For 8 crystals that contain iron, the table gives the densities of states near the Fermi level. These values come from calculations with rSCAN, carried out in VASP 6.6.1. The crystal structures were relaxed beforehand with LDA. The mean atomic mass in the table is taken from the formula rather than from the calculations.

```
crystal          DOS within 0.2 eV of the Fermi level (states/eV per atom)  mean atomic mass (u)
Fe2Co2Pt (I4mm)                                                        0.5                  84.9
Fe2Co2Pd (I4mm)                                                        0.5                  67.2
Fe2Co2Ni (I4mm)                                                        0.7                  57.6
MnFe2Co2 (I4mm)                                                        1.4                  56.9
MnFe3 (Cmmm)                                                           1.6                  55.6
MnFe3 (P4/mmm)                                                         0.6                  55.6
Fe4N (P-43m)                                                           1.1                  47.5
FeHO2 (Pmn2_1)                                                         0.2                  22.2
```

No crystal in the table exceeds MnFe3 (Cmmm) in density of states near the Fermi level, which reaches 1.6 states/eV per atom there, and none falls below FeHO2, at 0.2 states/eV per atom. The density of states near the Fermi level and the mean atomic mass do not appear to be connected in any evident way here. Among the crystals, 3 contain manganese. Their mean density of states near the Fermi level is 1.2 states/eV per atom, whereas that of the others is 0.6 states/eV per atom.